We take 12 crystals of space group I2_12_12_1 and compare their lattice parameter a and lattice parameter b, calculated with PET-OMAD-S using UPET.

```
crystal  a (Å)   b (Å)
GaInAsN  5.211  5.4081
ZnSiAsP  5.446  5.4909
ZnPbAsP  5.766  5.8198
AlAgSeS  5.671  5.8393
HfSnS4   7.056  7.0746
BeGeTeC  4.921  4.9481
Cd2SeS   5.952  5.9606
SiGe     5.539  5.5395
GaInAsP  5.751  5.7526
ZnGeAsP  5.511  5.5613
ZnSnAsP  5.702  5.7411
CdSnAsP  5.955  6.0184
```

Sort by lattice parameter b and the lattice parameter a mostly climbs along, though a few crystals step out of line. AlAgSeS breaks this: its lattice parameter b is larger than that of GaInAsP, 5.8393 Å against 5.7526 Å, yet its lattice parameter a is smaller, 5.671 Å against 5.751 Å.

HfSnS4 has the largest lattice parameter b in the table, 7.0746 Å, while BeGeTeC has the smallest, 4.9481 Å. The series ZnSiAsP 5.4909 Å, ZnGeAsP 5.5613 Å, ZnSnAsP 5.7411 Å, ZnPbAsP 5.8198 Å shows the lattice parameter b rising at each step down the group. For the 3 crystals that contain sulfur, the mean lattice parameter b comes to 6.2915 Å. The others average 5.5866 Å.